This table holds calculated volume per atom, formation energy and density for 10 crystals that contain niobium, obtained with MACE-MPA-0 in MACE 0.3.16. The mean atomic mass came from the formula, not from the calculations.

```
crystal           volume per atom (Å³)  formation energy (eV/atom)  mean atomic mass (u)  density (g/cm³)
Nb2Hg (P6_3/mmc)                18.775                        0.24                128.80             11.4
TaNbC2 (Fd-3m)                  11.324                       −0.59                 74.47             10.9
TiNb2Ru3 (P-3m1)                15.573                       −0.36                 89.48              9.5
Ta2Nb5C7 (C2/m)                 11.362                       −0.58                 65.04              9.5
TaNb3C4 (Pmmm)                  11.370                       −0.57                 63.46              9.3
TiTaNb4N6 (P3m1)                10.746                       −1.15                 57.04              8.8
ZrNb3N4 (Pm-3m)                 11.362                       −1.13                 53.25              7.8
Li2TaNbO6 (C2)                  12.645                       −2.71                 38.37              5.0
NbSi2 (fluorite)                18.721                        0.34                 49.69              4.4
NbP4 (P4/mmm)                   16.536                       −0.32                 43.36              4.4
```

NbSi2 had the highest formation energy, 0.34 eV/atom, and Li2TaNbO6 the lowest, −2.71 eV/atom. Where the volume per atom was larger, the formation energy was usually higher too. A counterexample was Li2TaNbO6 compared with TaNbC2. Its volume per atom of 12.645 Å³ exceeded the 11.324 Å³ of TaNbC2, but its formation energy of −2.71 eV/atom was lower than the −0.59 eV/atom of TaNbC2.